# Volume per atom and formation energy across crystals that contain zirconium

Here are volume per atom and formation energy for 10 crystals that contain zirconium. None of these are measured. They were calculated with SevenNet-0 in SevenNet.

```
crystal        structure  volume per atom (Å³)  formation energy (eV/atom)
Zr3HfO8             Amm2                 11.62                     -3.3845
BaSrZrTiO6          P4mm                 13.97                     -3.1841
Zr2HfSiO8          P-4m2                 10.89                     -2.9392
ZrHf2Si4SnO16      P-4m2                 11.10                     -2.9194
Ca2ZrSnO6           I4/m                 13.30                     -2.7353
Zr4CN2            I4/mmm                 14.50                     -1.2821
Zr3HfSe8            Amm2                 23.77                     -1.1753
ZrHfRe2Si2          Amm2                 16.12                     -0.7718
Zr3Ti3Al2Ni         Amm2                 18.43                     -0.3052
ZrHf2SiC4           P3m1                 14.45                     -0.2433
```

The volume per atom ranges from 10.89 Å³ for Zr2HfSiO8 to 23.77 Å³ for Zr3HfSe8. Sort the crystals by formation energy. The volume per atom then mostly rises along the list. So a higher formation energy tends to go with a larger volume per atom. Compare ZrHf2SiC4 with Zr3HfSe8. ZrHf2SiC4 has the higher formation energy: -0.2433 eV/atom against -1.1753 eV/atom. Its volume per atom is smaller, though: 14.45 Å³ against 23.77 Å³.